For 10 selenium vacancies in crystals that contain sulfur, the defect formation energy, maximum shift of a host atom, outward shift of the neighbours and gap between filled and empty levels given here come from PBE+D3(BJ) calculations run in VASP.

\begin{tabular}{lrrrrrr}
\hline
crystal & crystal structure & defect & defect formation energy (eV) & max. shift of a host atom (Å) & mean outward shift of neighbours (Å) & gap between filled and empty levels (eV) \\
\hline
Sb4Se3SI4 & Pm & Se vacancy (site 2 of 3), cell of 23 atoms & 1.51 & 0.545 & -0.196 & 1.244 \\
W2Se3S & Pmn2\_1 & Se vacancy (site 3 of 3), cell of 23 atoms & 3.01 & 0.135 & -0.080 & 0.602 \\
W3MoSe6S2 & P3m1 & Se vacancy (site 6 of 6), cell of 35 atoms & 2.98 & 0.091 & -0.080 & 0.335 \\
Mo4Se7S & P3m1 & Se vacancy (site 6 of 7), cell of 35 atoms & 3.01 & 0.040 & -0.028 & 0.297 \\
Mo2Se3S & P3m1 & Se vacancy (site 2 of 3), cell of 23 atoms & 3.02 & 0.059 & -0.048 & 0.259 \\
HfSnSe2S2 & P3m1 & Se vacancy (next to 3 Sn), −3.6\% biaxial strain in the (0001) plane, cell of 23 atoms & 1.20 & 0.645 & -0.055 & 0.187 \\
Sn2Se3S & P3m1 & Se vacancy (site 1 of 3), cell of 23 atoms & 1.34 & 0.619 & 0.018 & 0.144 \\
Mo4TeSe4S3 & Cm & Se vacancy (site 4 of 4), cell of 23 atoms & 3.12 & 0.048 & -0.038 & 0.087 \\
PtSeS & P3m1 & Se vacancy (site 2 of 2), cell of 23 atoms & 1.96 & 0.034 & 0.001 & 0.000 \\
GeSnSe3S & P3m1 & Se vacancy (site 3 of 3), cell of 23 atoms & 0.80 & 0.143 & 0.141 & 0.000 \\
\hline
\end{tabular}

- The defect formation energies span 0.80 eV (the Se vacancy in GeSnSe3S) to 3.12 eV (the Se vacancy in Mo4TeSe4S3).
- Crystals with a higher defect formation energy mostly have a smaller maximum shift of a host atom, though not without exception.
- The Se vacancy in Mo2Se3S and the Se vacancy in PtSeS go against this tendency: the Se vacancy in Mo2Se3S has the higher defect formation energy (3.02 eV against 1.96 eV), yet its maximum shift of a host atom is larger (0.059 Å against 0.034 Å).
- Averaged over the 3 crystals that contain tin, the defect formation energy is 1.11 eV, compared with 2.66 eV for the rest.

All defects are in the neutral state. Their energies refer to exchange of atoms with the pure elements.